**Computed elastic constant C11, effective hole mass, Poisson's ratio and effective electron mass of crystals that contain silver**

The table lists elastic constant C11, effective hole mass, Poisson's ratio and effective electron mass for 6 crystals that contain silver, all calculated with PBEsol in the unnamed code.

```
crystal,structure,C11 (GPa),hole mass (mₑ),Poisson's ratio,electron mass (mₑ)
ScAgSe2,I-42d,60.2,1.14,0.4419,0.9
ZnAg2SiSe4,I-4,81.1,0.28,0.3708,0.1
Na2TlAgO2,I4mm,79.6,0.58,0.3779,0.8
YAgS2,P-42_1m,112.6,0.63,0.2989,0.5
TaAgS3,R3c,126.4,1.02,0.4086,0.4
BeAg2SnSe4,I-4,78.7,0.18,0.3595,0.1
```

- As a rule, though with exceptions, the Poisson's ratio is higher in crystals whose effective hole mass is larger.
- Not every pair follows the tendency. The effective hole mass of YAgS2 is larger than that of ZnAg2SiSe4 (0.63 mₑ versus 0.28 mₑ), while its Poisson's ratio of 0.2989 is lower than the 0.3708 of ZnAg2SiSe4.
- Of all entries, ScAgSe2 comes out with the highest Poisson's ratio (0.4419) and YAgS2 with the lowest Poisson's ratio (0.2989).